# Calculated density and lattice parameter a of crystals of space group I-42m that contain germanium

We report here the density and lattice parameter a of 10 crystals of space group I-42m that contain germanium, as calculated at the PBE level in GPAW 26.7.0. It should be borne in mind that the mean atomic mass is determined by the formula and not by the calculations.

| crystal | density (g/cm³) | a (Å) | mean atomic mass (u) |
|---|---|---|---|
| CdAu2GeSe4 | 6.85 | 6.011 | 111.9 |
| CdCu2GeSe4 | 5.44 | 5.836 | 78.5 |
| Ge7Pb | 5.71 | 5.928 | 89.5 |
| Cu2GeO4 | 5.05 | 5.292 | 37.7 |
| ZnCu2GeSe4 | 5.32 | 5.660 | 72.6 |
| Ta3GeO8 | 8.93 | 5.054 | 62.0 |
| SiGe7 | 4.75 | 5.726 | 67.1 |
| Zr3GeO8 | 5.88 | 5.039 | 39.5 |
| Si7Ge | 2.68 | 5.508 | 33.7 |
| Ge7Sn | 5.13 | 5.879 | 78.4 |

The mean atomic mass and the lattice parameter a broadly increase together across the table. Ta3GeO8 and Si7Ge depart from this pattern: with 62.0 u against 33.7 u, Ta3GeO8 has the higher mean atomic mass, yet its lattice parameter a of 5.054 Å is smaller than the 5.508 Å found for Si7Ge. Of the crystals considered, CdAu2GeSe4 has the largest lattice parameter a, at 6.011 Å, whereas Zr3GeO8, at 5.039 Å, has the smallest. The calculations say nothing about the synthesisability of these crystals, some of which have been proposed only on paper.